**Germanium-doped crystals that contain tellurium: calculated substitution energy, change in volume per atom and distance to the site's neighbours**

I calculated the substitution energy, change in volume per atom and distance to the site's neighbours of 8 germanium-doped crystals that contain tellurium with rVV10, using the unnamed plane-wave code, and collect the results in the table below.

```
crystal,crystal structure,defect,substitution energy (eV),change in volume (%),mean distance to neighbours (Å)
MgSiTe3,R3m,"Ge-doped, cell of 35 atoms",-0.339,0.529,2.954
Bi4Sb2Te9,C2/m,"Ge-doped, cell of 30 atoms",0.342,-1.242,3.110
Bi3SbTe5Se,Cm,"Ge-doped, cell of 40 atoms",0.360,-0.835,3.073
In3Te4,R-3m,"Ge-doped, cell of 28 atoms",0.527,-0.627,3.045
Bi3SbTe6,R3m,"Ge-doped, cell of 40 atoms",0.593,-1.301,3.125
Bi4Sb2Te8S,C2/m,"Ge-doped, cell of 30 atoms",0.625,-1.571,3.087
Zn3In2Te6,P3m1,"Ge-doped, cell of 33 atoms",0.800,-0.455,2.868
WTe2,P6_3/mmc,"Ge-doped, cell of 24 atoms",1.502,-0.096,2.541
```

I observe a general tendency for the change in volume per atom to be smaller in crystals whose distance to the site's neighbours is larger, with some exceptions. This does not hold for Ge-doped MgSiTe3 and Ge-doped Zn3In2Te6. Although Ge-doped MgSiTe3 has the larger distance to the site's neighbours (2.954 Å against 2.868 Å), its change in volume per atom (0.529 %) is larger than that of Ge-doped Zn3In2Te6 (-0.455 %). The mean distance to the site's neighbours is 3.099 Å among the 4 crystals that contain antimony and 2.852 Å among those that do not.